Hafnium-doped crystals that contain nitrogen: substitution energy, change in volume per atom and density of states near the Fermi level

For 7 hafnium-doped crystals that contain nitrogen, the table gives substitution energy, change in volume per atom and density of states near the Fermi level as calculated with PBEsol in the unnamed plane-wave code.

```
crystal,crystal structure,defect,substitution energy (eV),change in volume (%),DOS within 0.4 eV of the Fermi level (states/eV per atom)
YZrN2,R-3m,"Hf-doped, cell of 28 atoms",0.0,-0.2,0.2
TaNbN2,P-6m2,"Hf-doped, cell of 36 atoms",-1.0,0.4,0.2
Ti3CN2,Immm,"Hf-doped, cell of 30 atoms",0.3,1.8,0.3
TiNb2N3,Cmcm,"Hf-doped, cell of 24 atoms",0.1,1.7,0.4
Zr2Ti3N5,R-3m,"Hf-doped, cell of 40 atoms",0.0,-0.2,0.4
Ti2InN,P6_3/mmc,"Hf-doped, cell of 32 atoms",0.3,1.2,0.5
Zr3CN,R-3,"Hf-doped, cell of 30 atoms",0.0,-0.2,0.6
```

For the 3 crystals that contain zirconium, the mean change in volume per atom is -0.2 %. For the rest it is 1.3 %. Change in volume per atom and substitution energy tend to rise together, with a larger change in volume per atom mostly paired with a higher substitution energy. Compare Hf-doped TaNbN2 with Hf-doped YZrN2: change in volume per atom 0.4 % against -0.2 %, substitution energy -1.0 eV against 0.0 eV. The change in volume per atom of Hf-doped TaNbN2 is larger, and still its substitution energy is lower.

The defects are neutral, and their energies refer to atoms exchanged with the pure elements.